Below are the mean nearest-neighbour distance, work function, surface energy and density of states near the Fermi level for 10 films with (110) faces that contain ruthenium. All values were calculated with r2SCAN using VASP 6.6.1.

| crystal | crystal structure | film | mean nearest-neighbour distance (Å) | work function (eV) | surface energy (J/m²) | DOS within 0.2 eV of the Fermi level (states/eV per atom) |
|---|---|---|---|---|---|---|
| V2RuMo(110) | Heusler | 8.5 Å | 2.53 | 4.701 | 3.03 | 0.80 |
| TiRu(110) | CsCl type | 8.6 Å | 2.59 | 4.621 | 2.81 | 0.65 |
| NiRu(110) | P4/mmm | 5.4 Å | 2.52 | 4.795 | 2.80 | 1.51 |
| PtRu(110) | P4/mmm | 9.5 Å | 2.65 | 5.300 | 2.59 | 1.37 |
| HfRu(110) | CsCl type | 13.6 Å | 2.73 | 4.347 | 2.58 | 0.50 |
| TaNbRu2(110) | P4/mmm | 8.6 Å | 2.64 | 4.690 | 2.55 | 0.90 |
| AlRu(110) | CsCl type | 12.6 Å | 2.57 | 4.772 | 2.48 | 0.84 |
| NbAlRu2(110) | P4/mmm | 4.4 Å | 2.57 | 4.616 | 2.41 | 0.96 |
| Al3Ru2(110) | I4/mmm | 6.5 Å | 2.53 | 4.588 | 2.21 | 0.49 |
| TiNbAl2Ru(110) | I4mm | 4.3 Å | 2.57 | 4.213 | 1.83 | 0.53 |

A higher density of states near the Fermi level mostly goes with a larger work function in this table. The tendency does not hold for NbAlRu2(110) and V2RuMo(110): NbAlRu2(110) has the higher density of states near the Fermi level, 0.96 states/eV per atom against 0.80 states/eV per atom, but a smaller work function, 4.616 eV against 4.701 eV.